Minimum direct gap and effective electron mass of crystals of four elements: calculated values

This table holds calculated minimum direct gap and effective electron mass for 9 crystals of four elements. The calculations used PBEsol and were run in Quantum ESPRESSO. I did not calculate the mean atomic mass. It comes directly from the chemical formula.

```
crystal	minimum direct gap (eV)	electron mass (mₑ)	mean atomic mass (u)
AlIn4AsP4 (Imm2)	0.7	0.06	68.51
Al3GaInP5 (Imm2)	1.3	0.37	42.04
BeCdSeS (Pmm2)	1.5	0.18	58.11
Li3Ag3I5Br (P3m1)	1.5	0.43	88.24
TaInPb2O6 (I4/m)	2.4	0.30	80.62
SrZrAl2O6 (I-42m)	2.8	1.28	32.88
Sr2BIN2 (R-3m)	3.0	0.37	56.83
K2BaGeO4 (I-4)	3.0	0.44	44.02
GaH3NF3 (Aem2)	5.5	0.54	17.97
```

The largest minimum direct gap in the table belongs to GaH3NF3 (5.5 eV), the smallest to AlIn4AsP4 (0.7 eV). The effective electron mass and the minimum direct gap tend to move together in this set: crystals with a larger effective electron mass usually have a larger minimum direct gap.

The tendency does not hold for Al3GaInP5 and BeCdSeS. With 0.37 mₑ against 0.18 mₑ, Al3GaInP5 has the larger effective electron mass, but its minimum direct gap, 1.3 eV, is smaller than that of BeCdSeS, 1.5 eV. Averaged over the 3 crystals that contain indium, the minimum direct gap is 1.5 eV. For the rest it is 2.9 eV.